This table covers 9 crystals of space group R-3m that contain chlorine. Their density, lattice parameter c and band gap come from PBE+D3(BJ) calculations run in SIESTA 5.4.2.

```
crystal  density (g/cm³)   c (Å)  band gap (eV)
MgCl2               2.36  17.491            5.6
CaCl2               2.30  16.202            5.1
ZnCl2               3.56  17.325            4.5
Na2BrCl             2.81  19.935            4.5
RbLaCl4             3.26  25.235            4.1
CdCl2               4.11  17.247            3.5
LiAgCl2             4.11  18.957            2.7
Ca2NCl              2.89  19.689            2.4
Ag2BrCl             6.09  19.414            1.0
```

Crystals with a higher density mostly have a smaller band gap. The tendency fails for ZnCl2 and Ca2NCl. Although ZnCl2 has the higher density, 3.56 g/cm³ against 2.89 g/cm³, its band gap of 4.5 eV is larger than the 2.4 eV of Ca2NCl. At 5.6 eV, the band gap of MgCl2 is the largest in the set, and at 1.0 eV, that of Ag2BrCl is the smallest.